## Calculated volume per atom and density of crystals of space group R-3m

Calculations with BEEF-vdW in VASP 6.6.1 gave the volume per atom and density shown below for 10 crystals of space group R-3m. No calculation is needed for the mean atomic mass, which follows from the formula.

```
crystal    volume per atom (Å³)  density (g/cm³)  mean atomic mass (u)
ScAgO2                   14.400             5.33                  46.2
MgZn3C4N8                11.193             3.53                  23.8
ZnCdC2N4                 12.568             4.26                  32.2
ScAuSe2                  27.218             6.10                 100.0
CaPd4O8                  14.687             5.16                  45.7
CdCN2                    13.988             4.52                  38.1
CeIr3                    18.305            16.26                 179.2
AlAgO2                   11.531             6.01                  41.7
TiS2                     22.133             2.80                  37.3
Sc2AsTe                  23.313             5.21                  73.1
```

The volume per atom is largest for ScAuSe2, at 27.218 Å³, and smallest for MgZn3C4N8, at 11.193 Å³. The mean atomic mass and the volume per atom tend to rise together. Where the mean atomic mass is higher, the volume per atom is mostly larger. ScAgO2 departs from the tendency relative to TiS2: a higher mean atomic mass (46.2 u against 37.3 u) with a smaller volume per atom (14.400 Å³ against 22.133 Å³). The 3 crystals that contain scandium have a mean volume per atom of 21.644 Å³. The others average 14.915 Å³.